Electron affinity and ionisation energy of films that contain tin

Below are the electron affinity and ionisation energy of 10 films that contain tin. Each value comes from a PBE calculation carried out in SIESTA.

| crystal | crystal structure | film | electron affinity (eV) | ionisation energy (eV) |
|---|---|---|---|---|
| Si2Sn3O10(001) | – | 8 Å, Si at the surface | 7.6 | 7.70 |
| GeSnO4(010) | P2_1/c | 5.0 Å | 6.2 | 7.45 |
| SnSiO4(100) | P-42_1m | 8.9 Å | 6.0 | 7.35 |
| HfSnS4(110) | – | 8 Å, S at the surface | 5.3 | 6.08 |
| Hf3Sn3Te2S10(110) | – | 8 Å, Te at the surface | 5.3 | 5.44 |
| TiSnSe4(110) | Imma | 10.6 Å | 5.3 | 5.72 |
| SnPbTe3(11-20) | R3m | 8.7 Å | 4.1 | 4.20 |
| SiSn(110) | zinc blende | 12.7 Å, H-capped | 3.6 | 4.50 |
| Si2Sn(11-20) | P3m1 | 6.2 Å, H-capped | 3.2 | 4.76 |
| Sr2HfSnO6(100) | I4/m | 5.8 Å | 2.1 | 5.02 |

Crystals with a higher ionisation energy tend to have a larger electron affinity as well. One exception is Sr2HfSnO6(100), which has a higher ionisation energy than SnPbTe3(11-20) (5.02 eV against 4.20 eV) but a smaller electron affinity (2.1 eV against 4.1 eV).

Among the crystals, 4 contain oxygen. Their ionisation energy averages 6.88 eV, while that of the others averages 5.12 eV. At 7.70 eV, the ionisation energy of Si2Sn3O10(001) is the highest in the table. At the other end stands SnPbTe3(11-20), whose ionisation energy of 4.20 eV is the lowest.